Results for crystals that contain gallium: bulk modulus, longitudinal speed of sound, volume per atom and Poisson's ratio

Each of the 10 crystals that contain gallium in the table was calculated with SevenNet-l3i5 in SevenNet 0.13.0, and the columns give the resulting bulk modulus, longitudinal speed of sound, volume per atom and Poisson's ratio.

| crystal | structure | bulk modulus (GPa) | longitudinal speed of sound (km/s) | volume per atom (Å³) | Poisson's ratio |
|---|---|---|---|---|---|
| Ga4InSb5 | Cm | 26.8 | 3.0 | 30.9 | 0.2468 |
| Ga2SbAs | P3m1 | 44.3 | 3.8 | 26.7 | 0.2852 |
| Al2Ga2PN3 | Pm | 124.4 | 6.9 | 13.1 | 0.2978 |
| Nb3AlGa2N8 | Pm | 89.3 | 5.3 | 14.1 | 0.3402 |
| Sc4GaN5 | I4/mmm | 198.5 | 8.8 | 11.3 | 0.2378 |
| Sc2AlGaAs4 | Amm2 | 52.1 | 4.0 | 26.6 | 0.4391 |
| GaSbO4 | P3_121 | 21.6 | 3.0 | 16.4 | 0.2619 |
| Ga3WMo2O12 | C2/m | 178.6 | 6.6 | 11.1 | 0.3139 |
| AlGa5P3N3 | Cm | 83.8 | 5.4 | 15.5 | 0.3053 |
| Li2AlGaO4 | Pc | 87.6 | 6.8 | 10.8 | 0.2617 |

Crystals with a higher longitudinal speed of sound mostly have a smaller volume per atom, though not without exception. Against this tendency, Al2Ga2PN3 combines a higher longitudinal speed of sound than Ga3WMo2O12 (6.9 km/s against 6.6 km/s) with a volume per atom that is larger (13.1 Å³ against 11.1 Å³).